### Computed band gaps across a set of crystals of space group R32

Listed here are 7 crystals of space group R32 together with their band gaps, which were obtained from PBEsol+D3(BJ) calculations in GPAW 26.7.0. Prior to computing the properties, each structure was relaxed with PBEsol. As for the mean atomic mass, it is fixed by the formula and does not depend on the calculations.

```
crystal  band gap (eV)  mean atomic mass (u)
KP2HO6             0.2                  19.8
AgP2HO6            0.0                  26.7
CuP2HO6            0.0                  22.2
GaAu5              0.0                 175.8
GaInO3             1.6                  46.5
LiP2HO6            3.1                  16.6
NaP2HO6            1.7                  18.2
```

Crystals with a larger band gap tend to have a lower mean atomic mass. An exception is GaInO3: its band gap (1.6 eV) is larger than that of CuP2HO6 (0.0 eV), yet its mean atomic mass, 46.5 u, is higher than that of CuP2HO6 (22.2 u). Going down the group of the exchanged element, the band gap drops with every step (LiP2HO6 3.1 eV, NaP2HO6 1.7 eV, KP2HO6 0.2 eV).